Calculated data: Fermi velocity and density of states near the Fermi level of 13 crystals that contain sodium. Method: PBE. Program: FLEUR MaX-R8.1. The calculations use structures relaxed beforehand with PBEsol. Mean atomic mass does not depend on the calculations. The formula fixes it.

```
crystal	mean atomic mass (u)	mean Fermi velocity (×10⁵ m/s)	DOS within 0.2 eV of the Fermi level (states/eV per atom)
NaVS2 (R-3m)	34.5	0.81	1.0
NaNiO2 (R-3m)	28.4	1.37	0.5
NaNdMgHg (F-43m)	98.0	1.41	2.1
NaS (rock salt)	27.5	2.07	1.8
NaTiS2 (R-3m)	33.7	3.16	0.6
NaTiO2 (R-3m)	25.7	3.21	0.5
NaMoO2 (R-3m)	37.7	6.32	0.3
NaIn (Fd-3m)	68.9	7.43	0.2
NaIn (Pmmn)	68.9	8.00	0.4
NaCd (Pmmn)	67.7	9.37	0.4
NaHg2 (P6/mmm)	141.4	9.47	0.3
NaPb (P4/mmm)	115.1	10.47	0.5
NaSb (P4/mmm)	72.4	11.78	0.3
```

The Fermi velocity mostly runs against the density of states near the Fermi level. A higher density of states near the Fermi level tends to mean a lower Fermi velocity. An example that breaks the trend is NaPb, whose density of states near the Fermi level of 0.5 states/eV per atom is higher than the 0.3 states/eV per atom of NaMoO2, but whose Fermi velocity of 10.47 ×10⁵ m/s is higher than the 6.32 ×10⁵ m/s of NaMoO2.